# Table of minimum direct gaps for crystals that contain hafnium

The minimum direct gaps shown here for 12 crystals that contain hafnium are calculated values. VASP 6.6.1 was used, with r2SCAN as the method. The crystal structures had been relaxed with PBE before these calculations. The mean atomic mass is not a calculated result but follows from the formula.

| crystal | structure | minimum direct gap (eV) | mean atomic mass (u) |
|---|---|---|---|
| HfO2 | rutile | 4.37 | 70.16 |
| HfO2 | P4_2/mnm | 4.37 | 70.16 |
| BaSr2Hf3O9 | P-3m1 | 4.43 | 66.14 |
| KLaHf2O6 | P4/mmm | 4.22 | 63.10 |
| ZrHf3O8 | Pmm2 | 5.04 | 62.89 |
| HfCd2SnO6 | I4/m | 1.60 | 61.80 |
| Hf3GeO8 | C2 | 5.09 | 61.34 |
| ZrHfO4 | P-4m2 | 4.87 | 55.62 |
| HfGeO4 | I4_1md | 2.36 | 52.52 |
| ZrHf2SiO8 | Cm | 4.25 | 50.36 |
| HfSiO4 | F222 | 5.32 | 45.10 |
| HfTi2Ge3O9 | P4/mmm | 1.88 | 42.41 |

In this table, mean atomic mass and minimum direct gap do not appear to be related in any clear way.